The table lists the density of states near the Fermi level, maximum shift of a host atom and defect formation energy of 13 point defects in crystals that contain germanium. All values were calculated with PBEsol in VASP 6.6.1.

```
crystal     crystal structure                                                                      defect  DOS within 0.4 eV of the Fermi level (states/eV per atom)  max. shift of a host atom (Å)  defect formation energy (eV)
ZnNi2Ge               Heusler                                                Zn vacancy, cell of 31 atoms                                                      0.539                           0.05                          0.72
SnGeSiC                   R3m                                         Sn-on-Si antisite, cell of 28 atoms                                                      0.077                           0.22                          1.30
Si9GeC2                    Pm                            Si-on-C antisite (site 1 of 2), cell of 24 atoms                                                      0.111                           0.37                          0.25
SiGe3Sn2                 P3m1                                            O interstitial, cell of 25 atoms                                                      0.067                           0.54                         −2.14
Si7Ge6C                   R3m                                  Si vacancy (site 3 of 7), cell of 41 atoms                                                      0.218                           0.75                          0.68
GeSn3                   P-4m2  Sn interstitial, −1.6% biaxial strain in the (001) plane, cell of 33 atoms                                                      0.247                           3.00                          1.81
ZnCu6Ge                 P-6m2                           Zn-on-Cu antisite (site 2 of 2), cell of 24 atoms                                                      0.300                           0.08                          0.00
La2ZnPtGe2              P-6m2                                                Pt vacancy, cell of 23 atoms                                                      0.665                           0.02                          2.31
W3MoSi7Ge                  Pm                                  Si vacancy (site 2 of 7), cell of 23 atoms                                                      0.370                           0.16                          2.93
Pt2SiGe                  Pmma                                                Ge vacancy, cell of 31 atoms                                                      0.202                           0.15                          0.84
LaAlGe                  P-6m2                                            C interstitial, cell of 25 atoms                                                      0.343                           0.17                          1.36
NiRuGe4                  R-3m                                                Ru vacancy, cell of 23 atoms                                                      0.475                           0.15                          0.92
Si3GeSnC3                P3m1                                           Cu interstitial, cell of 33 atoms                                                      0.152                           0.94                          1.12
```

The maximum shift of a host atom is largest for the Sn interstitial in GeSn3 (3.00 Å) and smallest for the Pt vacancy in La2ZnPtGe2 (0.02 Å). Crystals with a higher density of states near the Fermi level mostly have a smaller maximum shift of a host atom. Compare the Sn interstitial in GeSn3 and the Sn-on-Si antisite in SnGeSiC. The Sn interstitial in GeSn3 has a higher density of states near the Fermi level, 0.247 states/eV per atom against 0.077 states/eV per atom. Yet its maximum shift of a host atom is larger, 3.00 Å against 0.22 Å. The 4 crystals that contain tin have a mean maximum shift of a host atom of 1.18 Å. The others have a mean of 0.21 Å. The defects carry no charge. Their energies refer to the pure elements as the source and sink of atoms.